The table lists net spin moment per atom and density of states near the Fermi level for 9 crystals that contain manganese, calculated with rSCAN in VASP. The crystal structures were relaxed beforehand with PBEsol.

| crystal | net moment per atom (μB) | DOS within 0.2 eV of the Fermi level (states/eV per atom) |
|---|---|---|
| MnFeNiPt (P4mm) | 2.0 | 0.76 |
| MnAl2ReSn2 (P-4m2) | 0.5 | 0.28 |
| Mn4AlGa3 (Pmmm) | 1.3 | 0.43 |
| MnAl2RePb2 (P-4m2) | 0.5 | 0.29 |
| MnAs (NiAs type) | 1.6 | 0.47 |
| MnNi (CsCl type) | 2.3 | 0.54 |
| Mn3Co3Sn2 (P-4m2) | 1.9 | 0.53 |
| MnFe2Ni2 (I4mm) | 2.0 | 0.57 |
| Mn3GaCo3Ge (P4mm) | 1.5 | 0.80 |

The highest density of states near the Fermi level is found for Mn3GaCo3Ge and the lowest density of states near the Fermi level for MnAl2ReSn2, at 0.80 states/eV per atom and 0.28 states/eV per atom. Crystals with a larger net spin moment per atom mostly have a higher density of states near the Fermi level. Against this tendency, MnNi has a larger net spin moment per atom than Mn3GaCo3Ge (2.3 μB against 1.5 μB) and still a lower density of states near the Fermi level (0.54 states/eV per atom against 0.80 states/eV per atom). The mean density of states near the Fermi level is 0.33 states/eV per atom for the 3 crystals that contain aluminium and 0.61 states/eV per atom for the remainder.